### Computed density of states near the Fermi level and maximum shift of a host atom of point defects in crystals that contain nickel

The values of density of states near the Fermi level and maximum shift of a host atom shown here for 10 point defects in crystals that contain nickel come from PBEsol calculations carried out in VASP.

\begin{tabular}{lrrrr}
\hline
crystal & crystal structure & defect & DOS within 0.4 eV of the Fermi level (states/eV per atom) & max. shift of a host atom (Å) \\
\hline
Co3NiSi8 & Cmmm & Co interstitial, cell of 25 atoms & 0.28 & 0.09 \\
NiSi & Pnma & Si-on-Ni antisite, cell of 32 atoms & 0.33 & 0.15 \\
NiPdSi4 & R-3m & Pd-on-Ni antisite, cell of 24 atoms & 0.31 & 0.10 \\
CoNiPt & I4mm & Pt-on-Ni antisite, cell of 27 atoms & 1.16 & 0.09 \\
CoNiSi4 & P4/mmm & Si-on-Co antisite, cell of 24 atoms & 0.27 & 0.11 \\
Ni3N & P6\_322 & N interstitial, cell of 25 atoms & 0.60 & 0.12 \\
Co2NiS4 & spinel & Co interstitial, cell of 29 atoms & 0.46 & 0.26 \\
NiS2 & Pa-3 & S vacancy, cell of 23 atoms & 0.70 & 0.12 \\
YAlNi & P-62m & Al-on-Ni antisite (9-fold site), cell of 27 atoms & 0.68 & 0.12 \\
Co2NiRuSi8 & I4/mmm & Ru interstitial, cell of 25 atoms & 0.34 & 0.14 \\
\hline
\end{tabular}

The density of states near the Fermi level is highest for the Pt-on-Ni antisite in CoNiPt and lowest for the Si-on-Co antisite in CoNiSi4, at 1.16 states/eV per atom and 0.27 states/eV per atom respectively. Set against each other, the density of states near the Fermi level and the maximum shift of a host atom of these crystals show no clear connection. The 5 crystals that contain silicon have a mean density of states near the Fermi level of 0.31 states/eV per atom, compared with 0.72 states/eV per atom for the rest.